Density, volume per atom, formation energy and minimum direct gap for a set of crystals that contain tungsten

The table below lists density, volume per atom, formation energy and minimum direct gap for 10 crystals that contain tungsten. All values were calculated with optB88-vdW in CP2K.

| crystal | density (g/cm³) | volume per atom (Å³) | formation energy (eV/atom) | minimum direct gap (eV) |
|---|---|---|---|---|
| WMo3S8 (Imm2) | 5.45 | 18.5 | −1.07 | 1.491 |
| WMoS4 (Cm) | 6.19 | 18.2 | −1.10 | 1.644 |
| WMoSeS3 (P3m1) | 6.62 | 19.0 | −0.97 | 1.504 |
| WSeS (R3m) | 8.23 | 19.8 | −0.78 | 1.673 |
| W2TeSe3 (Imm2) | 8.80 | 23.0 | −0.38 | 0.857 |
| WSe2 (P6_3mc) | 8.81 | 21.5 | −0.54 | 1.481 |
| W2TeSe3 (Cm) | 8.83 | 23.0 | −0.38 | 1.211 |
| W3Te5Se (Cm) | 8.85 | 26.4 | −0.12 | 0.887 |
| WTeSe (P-6m2) | 8.93 | 24.2 | −0.25 | 0.227 |
| WTeSe (P6_3mc) | 8.94 | 24.2 | −0.26 | 1.152 |

The density is highest for WTeSe (P6_3mc) (8.94 g/cm³) and lowest for WMo3S8 (5.45 g/cm³). As a general tendency, the density is higher in crystals whose volume per atom is larger. W3Te5Se and WTeSe (P6_3mc) go against this trend: W3Te5Se has the larger volume per atom of the two (26.4 Å³ against 24.2 Å³), yet its density is lower (8.85 g/cm³ against 8.94 g/cm³). In g/cm³, the density equals 1.6605 times the mean atomic mass (in u) divided by the volume per atom (in Å³). For the 3 crystals that contain molybdenum, the density averages 6.09 g/cm³. The other crystals average 8.77 g/cm³.